Table of effective electron mass, effective hole mass and minimum direct gap for crystals of three elements

The table below lists the calculated effective electron mass, effective hole mass and minimum direct gap of 9 crystals of three elements, obtained with PW91 in GPAW. Before these calculations, all structures were relaxed with a different method, r2SCAN. The mean atomic mass is not a calculated result: it follows directly from the formula.

| crystal | structure | electron mass (mₑ) | hole mass (mₑ) | minimum direct gap (eV) | mean atomic mass (u) |
|---|---|---|---|---|---|
| MgGeN2 | Pna2_1 | 0.25 | 0.6 | 2.88 | 31.24 |
| Zn2TeSe | P3m1 | 0.08 | 0.2 | 0.52 | 84.33 |
| Zn2SeS | P3m1 | 0.13 | 0.3 | 1.42 | 60.45 |
| ScAlN2 | Cm | 1.03 | 1.2 | 2.65 | 24.99 |
| ZnSiN2 | P3m1 | 0.24 | 0.7 | 0.75 | 30.37 |
| Cd4Te3Se | P3m1 | 0.05 | 0.1 | 0.33 | 113.93 |
| HfSiC2 | P3m1 | 0.35 | 0.9 | 1.37 | 57.65 |
| CdSnO2 | P2_1/m | 0.43 | 0.9 | 1.08 | 65.78 |
| ScInO3 | R32 | 0.36 | 1.4 | 3.17 | 41.55 |

At the top of the range stands ScInO3, with a minimum direct gap of 3.17 eV. At the bottom stands Cd4Te3Se, with 0.33 eV. Next, set minimum direct gap against effective hole mass. On the whole, the crystals with a larger minimum direct gap are those with a larger effective hole mass. Against the tendency, MgGeN2 combines a larger minimum direct gap than HfSiC2 (2.88 eV against 1.37 eV) with an effective hole mass that is smaller (0.6 mₑ against 0.9 mₑ). Among the crystals, 3 contain selenium. Their mean minimum direct gap is 0.76 eV, while that of the others is 1.98 eV.